**Films with (001) faces that contain silicon and their surface energy and mean nearest-neighbour distance**

We calculated surface energy and mean nearest-neighbour distance for 14 films with (001) faces that contain silicon with PET-MAD-S 1.6, using UPET, and put the results in the table below.

```
crystal	crystal structure	film	surface energy (J/m²)	mean nearest-neighbour distance (Å)
CaSi(001)	Cmcm	7.8 Å	0.9	2.72
HfTa2Si6(001)	C222	19.9 Å	2.3	2.57
Ti2WSi6(001)	C2/m	9.1 Å	1.9	2.57
ZrSi(001)	Pnma	5.3 Å	2.3	2.55
HfPdSi(001)	Pnma	11.4 Å	2.5	2.55
W2MoSi6(001)	C222	19.8 Å	1.9	2.52
ZrTiSi4(001)	P2/c	8.5 Å	2.1	2.50
HfTiSi4(001)	C2/m	14.5 Å	1.9	2.50
TiSiGe(001)	P2/c	6.3 Å	1.6	2.47
TiSi2(001)	Fddd	4.2 Å	1.9	2.46
IrSi(001)	P2_13	7.1 Å	1.4	2.43
Ni2RuSi6(001)	Immm	11.6 Å	1.7	2.33
TiSi2O6(001)	C2/c	10.1 Å	2.0	1.64
SiO2(001)	P4_12_12	8.5 Å	2.2	1.58
```

As far as this table goes, surface energy and mean nearest-neighbour distance look unrelated. The range of surface energy runs from 0.9 J/m² for CaSi(001) up to 2.5 J/m² for HfPdSi(001).